The table below lists volume per atom and Debye temperature for 9 crystals that contain bismuth, all calculated with PBEsol in the unnamed plane-wave code.

```
crystal        structure  volume per atom (Å³)  elastic Debye temperature (K)
MgZnBi4O12            Pm                13.347                            352
K2TaBiO6          P4/mmm                13.596                            522
CdBi2O6           Pmn2_1                14.221                            345
V4Fe4Bi3Sb         P-43m                16.450                            240
LiMgBi      half-Heusler                22.679                            198
AlGa3Bi3P           Pmm2                28.460                            209
Bi4Se3              R-3m                29.607                            167
ScGeBiTe4           Cmme                30.571                            209
AlCdBiTe             R3m                32.950                            181
```

The Debye temperature runs from 167 K for Bi4Se3 up to 522 K for K2TaBiO6. The Debye temperature and the volume per atom tend to move in opposite directions: where the Debye temperature is higher, the volume per atom is mostly smaller. The tendency does not hold for ScGeBiTe4 compared with LiMgBi. Although the Debye temperature of ScGeBiTe4 is higher, at 209 K against 198 K, its volume per atom of 30.571 Å³ is larger than the 22.679 Å³ of LiMgBi. Averaged over the 3 crystals that contain oxygen, the Debye temperature is 406 K, compared with 201 K for the rest.